Change in volume per atom and distance to the site's neighbours of point defects in crystals that contain selenium

For 7 point defects in crystals that contain selenium, change in volume per atom and distance to the site's neighbours were calculated with SevenNet-l3i5+D3(BJ) using SevenNet 0.13.0. The results are listed below.

| crystal | crystal structure | defect | change in volume (%) | mean distance to neighbours (Å) |
|---|---|---|---|---|
| BaGa4Se7 | Pc | S-doped, cell of 24 atoms | −1.361 | 2.361 |
| Sb2TeSe2 | R-3m | Pb-doped, cell of 35 atoms | 0.782 | 3.093 |
| WMoTeSe3 | P3m1 | Bi-doped, cell of 24 atoms | 3.170 | 2.811 |
| Hf2TeSeS2 | Pm | Nb-doped, cell of 24 atoms | −2.000 | 2.648 |
| MoSe2 | P6_3/mmc | P-doped, cell of 24 atoms | −0.688 | 2.424 |
| Mg3Se2S | I-4m2 | 10% Sb | 1.729 | 2.681 |
| Sb2Se3 | Pnma | I-doped, cell of 40 atoms | 1.777 | 3.124 |

The largest change in volume per atom in the table belongs to Bi-doped WMoTeSe3 at 3.170 %, the smallest to Nb-doped Hf2TeSeS2 at −2.000 %. The table shows a tendency for distance to the site's neighbours to be larger where change in volume per atom is larger. An exception: S-doped BaGa4Se7 has a change in volume per atom of −1.361 % against −2.000 % for Nb-doped Hf2TeSeS2, so the larger value, but a distance to the site's neighbours of 2.361 Å against 2.648 Å, which is smaller.